Calculated band gap, electron affinity, ionisation energy and mean nearest-neighbour distance of films that contain oxygen

Listed are 13 films that contain oxygen with their band gap, electron affinity, ionisation energy and mean nearest-neighbour distance, all computed at the PBEsol level in VASP.

<table>
<tr><th>crystal</th><th>crystal structure</th><th>film</th><th>band gap (eV)</th><th>electron affinity (eV)</th><th>ionisation energy (eV)</th><th>mean nearest-neighbour distance (Å)</th></tr>
<tr><td>LaYO3(11-20)</td><td>P3m1</td><td>7.6 Å</td><td>2.94</td><td>1.295</td><td>4.23</td><td>2.208</td></tr>
<tr><td>BaLa2HfO6(001)</td><td>–</td><td>9 Å, La at the surface</td><td>3.01</td><td>1.011</td><td>4.02</td><td>2.166</td></tr>
<tr><td>Ce2ZrO6(10-10)</td><td>P-3m1</td><td>13.0 Å</td><td>1.81</td><td>3.605</td><td>5.41</td><td>2.160</td></tr>
<tr><td>RbO(100)</td><td>Immm</td><td>10.4 Å</td><td>1.00</td><td>1.032</td><td>2.03</td><td>2.130</td></tr>
<tr><td>Mg3ZnO4(110)</td><td>P4/mmm</td><td>4.2 Å</td><td>2.32</td><td>2.571</td><td>4.89</td><td>2.100</td></tr>
<tr><td>Sc2O3(0001)</td><td>R-3c</td><td>7.1 Å</td><td>4.78</td><td>3.600</td><td>8.38</td><td>2.025</td></tr>
<tr><td>Mg2ZnSnO4(110)</td><td>I4mm</td><td>6.5 Å</td><td>1.84</td><td>2.663</td><td>4.50</td><td>2.016</td></tr>
<tr><td>InGaZnO4(11-20)</td><td>R3m</td><td>6.6 Å</td><td>1.59</td><td>4.790</td><td>6.38</td><td>1.938</td></tr>
<tr><td>TeO2(001)</td><td>P4_12_12</td><td>5.6 Å</td><td>1.05</td><td>4.867</td><td>5.92</td><td>1.907</td></tr>
<tr><td>NbCuO3(11-20)</td><td>R-3c</td><td>10.3 Å</td><td>0.90</td><td>4.780</td><td>5.68</td><td>1.879</td></tr>
<tr><td>AlCoO3(0001)</td><td>R-3</td><td>17.1 Å</td><td>0.67</td><td>5.226</td><td>5.90</td><td>1.838</td></tr>
<tr><td>MnO2(001)</td><td>Pnma</td><td>7.0 Å</td><td>0.33</td><td>6.054</td><td>6.38</td><td>1.835</td></tr>
<tr><td>BeO(001)</td><td>P4_2/mnm</td><td>10.8 Å</td><td>5.51</td><td>1.528</td><td>7.03</td><td>1.588</td></tr>
</table>

Of these crystals, LaYO3(11-20) has the largest mean nearest-neighbour distance, at 2.208 Å, and BeO(001) the smallest mean nearest-neighbour distance, at 1.588 Å. The ionisation energy mostly falls as the mean nearest-neighbour distance rises, being lower in crystals whose mean nearest-neighbour distance is larger.

Sc2O3(0001) and AlCoO3(0001) run against the tendency. Sc2O3(0001) has the larger mean nearest-neighbour distance, 2.025 Å against 1.838 Å, yet the higher ionisation energy, 8.38 eV against 5.90 eV. Sc2O3(0001) and Mg2ZnSnO4(110) are close in mean nearest-neighbour distance, at 2.025 Å and 2.016 Å, yet far apart in ionisation energy, at 8.38 eV and 4.50 eV.